### A table of band gaps for crystals of three elements

For this exercise we take 6 crystals of three elements and tabulate their band gaps, values that were calculated with PBEsol using GPAW 26.7.0 with local orbitals. Only the mean atomic mass does not stem from the calculations, since the formula already determines it.

```
crystal           mean atomic mass (u)  band gap (eV)
Pb3SeS2 (Immm)                   127.4          0.212
Al2GaTl (P2/m)                    82.0          0.000
Al2GaSb3 (Cm)                     81.5          0.651
Si5Ge6Pb (Pmm2)                   65.3          0.000
MgCuSe2 (Pmn2_1)                  61.4          0.000
Zn2SeS (I-42m)                    60.4          1.613
```

Compare MgCuSe2 and Zn2SeS. Their mean atomic mass is almost equal (61.4 u and 60.4 u), while the band gap is 0.000 eV for the first and 1.613 eV for the second. In this set of crystals, knowing the mean atomic mass tells us little about the band gap.